**Films that contain aluminium compared by ionisation energy, band gap and electron affinity**

Here we collect calculated values of the ionisation energy, band gap and electron affinity for 12 films that contain aluminium. Every value comes from MS2 calculations run in GPAW. The geometries used here come from an earlier relaxation with PBE.

| crystal | crystal structure | film | ionisation energy (eV) | band gap (eV) | electron affinity (eV) |
|---|---|---|---|---|---|
| Al2O3(11-20) | R-3 | 9.7 Å | 7.498 | 4.0 | 3.481 |
| Al2GaAs2P(010) | Cm | 4.0 Å | 5.891 | 2.2 | 3.654 |
| AlP(10-10) | wurtzite | 6.7 Å | 6.041 | 2.2 | 3.836 |
| GaAlP2(11-20) | P3m1 | 7.8 Å | 5.975 | 2.1 | 3.845 |
| AlGa3As2P2(010) | Cm | 4.0 Å | 5.753 | 2.1 | 3.680 |
| AlInAs2(11-20) | R3m | 8.4 Å | 5.381 | 1.4 | 3.952 |
| Al2AsP(11-20) | R3m | 17.9 Å | 5.739 | 1.3 | 4.395 |
| AlGaPN(11-20) | R3m | 7.1 Å | 5.650 | 1.3 | 4.382 |
| AlGa2SbAs2(100) | I-4m2 | 4.2 Å | 5.123 | 1.2 | 3.936 |
| AlB2P3(11-20) | P3m1 | 8.5 Å | 5.446 | 0.8 | 4.649 |
| Al2GaP3(11-20) | P3m1 | 5.8 Å | 5.791 | 0.7 | 5.078 |
| GaAlAs2(11-20) | R3m | 6.1 Å | 5.414 | 0.5 | 4.899 |

The largest band gap in the table belongs to Al2O3(11-20), at 4.0 eV, and the smallest to GaAlAs2(11-20), at 0.5 eV. The band gap and the electron affinity tend to move in opposite directions: a larger band gap mostly goes with a smaller electron affinity. One case running against this is Al2AsP(11-20), whose band gap (1.3 eV) exceeds that of AlGa2SbAs2(100) (1.2 eV) while its electron affinity (4.395 eV) is larger than that of AlGa2SbAs2(100) (3.936 eV).